Listed here are effective electron mass and minimum direct gap for 6 crystals of space group C2. They were obtained from calculations with GPAW with local orbitals at the PBEsol level. The input structures were relaxed with r2SCAN prior to this work. The mean atomic mass requires no calculation beyond the formula of each crystal.

```
crystal       electron mass (mₑ)  minimum direct gap (eV)  mean atomic mass (u)
SiGeSn2Se4S4               0.341                      1.8                  65.2
Sc2In2N3F3                 0.375                      2.0                  41.9
Si2SnCO8                   0.644                      3.0                  26.2
ZrGeSn2Se4S4               0.746                      1.2                  70.4
Si2GeSnO8                  0.635                      3.4                  31.3
TiGeSn2Se4S4               0.814                      1.0                  66.8
```

Si2GeSnO8 has the largest minimum direct gap in this set (3.4 eV). The smallest value is that of TiGeSn2Se4S4 (1.0 eV). Crystals with a larger minimum direct gap tend to have a lower mean atomic mass, though not in every case.

The tendency does not hold for ZrGeSn2Se4S4 compared with TiGeSn2Se4S4. With a larger minimum direct gap (1.2 eV, against 1.0 eV for TiGeSn2Se4S4), ZrGeSn2Se4S4 has a higher mean atomic mass, 70.4 u against 66.8 u. A mean minimum direct gap of 1.3 eV is found for the 3 crystals that contain sulfur, and one of 2.8 eV for the rest.